# Crystals of space group P4_2/mnm: mean nearest-neighbour distance, band gap and density

For 14 crystals of space group P4_2/mnm, the table gives the mean nearest-neighbour distance, band gap and density. The calculations used r2SCAN as implemented in the unnamed plane-wave code.

| crystal | mean nearest-neighbour distance (Å) | band gap (eV) | density (g/cm³) |
|---|---|---|---|
| AlP | 2.36 | 2.16 | 2.238 |
| MoO2 | 2.00 | 0.00 | 6.204 |
| AlN | 1.86 | 4.48 | 3.143 |
| SnO2 | 2.06 | 1.77 | 6.902 |
| SiO2 | 1.76 | 6.51 | 4.269 |
| GeO2 | 1.88 | 2.51 | 6.223 |
| CaC2 | 1.66 | 2.25 | 2.062 |
| In2WO6 | 1.97 | 2.04 | 7.624 |
| AlW2 | 2.55 | 0.00 | 14.412 |
| In3Ru | 2.67 | 0.39 | 8.224 |
| Ga3Fe | 2.35 | 0.61 | 7.085 |
| ScN | 2.09 | 2.45 | 3.305 |
| Ti2Sn3O10 | 1.99 | 2.26 | 5.931 |
| Ga3Os | 2.45 | 0.89 | 9.298 |

In general, a larger mean nearest-neighbour distance goes with a smaller band gap, with some exceptions. The tendency does not hold for AlP and MoO2. Although the mean nearest-neighbour distance of AlP is larger (2.36 Å against 2.00 Å), its band gap is larger (2.16 eV against 0.00 eV).

ScN and In2WO6 are also an exception. ScN has the larger mean nearest-neighbour distance (2.09 Å against 1.97 Å), yet its band gap is larger (2.45 eV against 2.04 eV). The mean nearest-neighbour distance ranges from 1.66 Å for CaC2 to 2.67 Å for In3Ru. Going down the group, the mean nearest-neighbour distance grows step by step: SiO2 1.76 Å, GeO2 1.88 Å, SnO2 2.06 Å.